# Crystals that contain gallium: mean nearest-neighbour distance, formation energy and minimum direct gap

Listed below are 10 crystals that contain gallium together with their mean nearest-neighbour distance, formation energy and minimum direct gap, as calculated in CP2K at the rev-vdW-DF2 level.

| crystal | mean nearest-neighbour distance (Å) | formation energy (eV/atom) | minimum direct gap (eV) |
|---|---|---|---|
| ScAl4GaN6 (Cm) | 1.918 | −1.48 | 3.5 |
| YAl2Ga3N6 (Cm) | 1.941 | −1.03 | 2.1 |
| Al2Ga3InN6 (P31m) | 1.947 | −0.84 | 1.9 |
| Ga2InN3 (Imm2) | 2.002 | −0.37 | 0.5 |
| AlGa2AsN2 (C222_1) | 2.053 | −0.46 | 0.7 |
| YGa2N3 (Immm) | 2.152 | −0.68 | 0.7 |
| YGaN2 (R-3m) | 2.276 | −0.97 | 1.7 |
| SrAlGaS4 (P4/nbm) | 2.401 | −1.47 | 2.7 |
| GaIn3Se2S2 (P3m1) | 2.581 | −0.55 | 0.2 |
| GaGe2SbS5 (P3m1) | 2.627 | −0.45 | 0.5 |

As a general trend, a crystal with a larger minimum direct gap tends to have a lower formation energy. Compare Ga2InN3 with GaIn3Se2S2. The minimum direct gap is 0.5 eV for Ga2InN3 and 0.2 eV for GaIn3Se2S2, so Ga2InN3 has the larger minimum direct gap, but its formation energy is higher: −0.37 eV/atom against −0.55 eV/atom. The highest formation energy in the table belongs to Ga2InN3, at −0.37 eV/atom, and the lowest to ScAl4GaN6, at −1.48 eV/atom. Averaged over the 5 crystals that contain aluminium, the formation energy is −1.06 eV/atom. For the remaining crystals it is −0.60 eV/atom.